Computed defect formation energy, maximum shift of a host atom and outward shift of the neighbours: point defects in crystals that contain oxygen

The defect formation energy, maximum shift of a host atom and outward shift of the neighbours of 6 point defects in crystals that contain oxygen in this table come from PBE calculations in CP2K.

\begin{tabular}{lrrrrr}
\hline
crystal & crystal structure & defect & defect formation energy (eV) & max. shift of a host atom (Å) & mean outward shift of neighbours (Å) \\
\hline
ReTcO6 & P4/mmm & Tc vacancy, cell of 31 atoms & 9.63 & 0.1 & 0.072 \\
GeSnO4 & Pmn2\_1 & O vacancy (next to 3 Ge), cell of 23 atoms & 3.75 & 0.2 & 0.034 \\
ZrHf2TiO8 & Pmm2 & Zr-on-Hf antisite (site 1 of 2), cell of 24 atoms & 0.39 & 0.0 & 0.023 \\
SrCaRu2O6 & Amm2 & O vacancy (site 2 of 4), cell of 29 atoms & 3.83 & 0.1 & 0.107 \\
HfSiO4 & I-4m2 & Si-on-Hf antisite, +1\% biaxial strain in the (001) plane, cell of 24 atoms & 3.51 & 0.3 & -0.255 \\
ReWO6 & P4/mmm & Re vacancy, cell of 31 atoms & 12.59 & 0.2 & 0.072 \\
\hline
\end{tabular}

Crystals with a larger outward shift of the neighbours mostly have a higher defect formation energy as well. Compare the O vacancy in SrCaRu2O6 and the Re vacancy in ReWO6: the outward shift of the neighbours is larger for the O vacancy in SrCaRu2O6 (0.107 Å, against 0.072 Å), but the defect formation energy is lower (3.83 eV, against 12.59 eV). The outward shift of the neighbours is largest for the O vacancy in SrCaRu2O6, at 0.107 Å, and smallest for the Si-on-Hf antisite in HfSiO4, at -0.255 Å.

Neutral defects only. Atoms are exchanged with the pure elements.